## Mean nearest-neighbour distance and maximum zone-centre phonon frequency without LO shift for a set of crystals of two elements

Calculations with PBE+D3(BJ) in GPAW provide the mean nearest-neighbour distance and maximum zone-centre phonon frequency without LO shift of the 9 crystals of two elements shown in the table below.

```
crystal   structure  mean nearest-neighbour distance (Å)  max. phonon at Γ, no LO shift (cm⁻¹)
Li3Cd         Fm-3m                               2.7917                                376.59
MoSe2      P6_3/mmc                               2.5256                                350.90
SnS2      CdI2 type                               2.5798                                335.06
CuSe3        P4/mmm                               2.4159                                291.37
AuBr       P4_2/ncm                               2.5052                                242.36
CuSe         P4/nmm                               2.4297                                240.63
NaGe3    Cu3Au type                               2.9870                                234.61
IrSe2     CdI2 type                               2.4880                                219.68
CuSn2      fluorite                               2.7738                                135.84
```

The maximum zone-centre phonon frequency without LO shift and the mean nearest-neighbour distance show no discernible correlation here. Separating out the 3 crystals that contain copper gives a mean maximum zone-centre phonon frequency without LO shift of 222.61 cm⁻¹ for this group and 293.20 cm⁻¹ for the others.